## Crystals that contain nitrogen: elastic constant C44 and maximum zone-centre phonon frequency without LO shift

Calculations with PET-OMAD-S, run in UPET 0.3.1, supplied the elastic constant C44 and maximum zone-centre phonon frequency without LO shift of the 16 crystals that contain nitrogen collected in the table below. The mean atomic mass shown alongside follows from the formula alone and is not a calculated result.

| crystal | structure | C44 (GPa) | mean atomic mass (u) | max. phonon at Γ, no LO shift (cm⁻¹) |
|---|---|---|---|---|
| HfTa2CN2 | P3m1 | 186 | 97 | 664.00 |
| ScAl2N3 | P3m1 | 49 | 23 | 766.22 |
| Li2PbPN | P4/mmm | 20 | 53 | 574.13 |
| Sc5InN6 | P-3m1 | 115 | 35 | 642.43 |
| HfTi2N3 | I4/mmm | 113 | 53 | 599.38 |
| ScAlGaN3 | P3m1 | 121 | 31 | 704.03 |
| Sc2GaIn2N5 | R-3m | 78 | 46 | 619.35 |
| HfMoN | P3m1 | 68 | 96 | 572.09 |
| Ga2CuSiN4 | P-6m2 | 63 | 36 | 683.67 |
| TiSn5N8 | F-43m | 116 | 54 | 736.82 |
| B5As2PN2 | R3m | 123 | 26 | 1089.90 |
| Al2GaIn2N5 | I-4m2 | 100 | 42 | 727.50 |
| ScInN2 | P-3m1 | 103 | 47 | 629.68 |
| NbW2CN2 | P3m1 | 162 | 83 | 692.93 |
| Al2GaInN4 | P-42m | 119 | 37 | 668.25 |
| Ga5BP2N4 | P3m1 | 70 | 40 | 883.37 |

The elastic constant C44 spans a range from 20 GPa for Li2PbPN up to 186 GPa for HfTa2CN2. No consistent relation between the maximum zone-centre phonon frequency without LO shift and the elastic constant C44 emerges from these values. Close as HfTa2CN2 and Al2GaInN4 are in maximum zone-centre phonon frequency without LO shift (664.00 cm⁻¹ and 668.25 cm⁻¹), they stand well apart in elastic constant C44: 186 GPa for HfTa2CN2, 119 GPa for Al2GaInN4.